Minimum direct gap, ionisation energy and electron affinity for a set of films that contain sulfur

For 6 films that contain sulfur, the minimum direct gap, ionisation energy and electron affinity below were calculated with PBE+D3 in GPAW 26.7.0. Structures: relaxed with r2SCAN before the calculations reported here.

```
crystal         crystal structure    film  minimum direct gap (eV)  ionisation energy (eV)  electron affinity (eV)
CdHgSeS(11-20)                R3m   8.6 Å                    1.092                   5.642                    4.55
SnS2(001)                   Fd-3m  10.4 Å                    0.964                   5.970                    5.01
AlGaS3(001)                  C2/m   6.8 Å                    2.308                   6.650                    4.59
AgGaS2(110)                 I-42d   4.1 Å                    2.806                   6.268                    3.67
BiSI(010)                    Pnma   8.3 Å                    2.085                   5.714                    3.66
KBiS2(10-10)                 R-3m   4.8 Å                    0.461                   3.760                    3.30
```

- AgGaS2(110) has the largest minimum direct gap in the table, 2.806 eV. KBiS2(10-10) has the smallest minimum direct gap, 0.461 eV.
- Crystals with a larger minimum direct gap mostly have a higher ionisation energy.
- An exception: CdHgSeS(11-20) has a larger minimum direct gap than SnS2(001) (1.092 eV against 0.964 eV), and still its ionisation energy of 5.642 eV is lower than that of SnS2(001), 5.970 eV.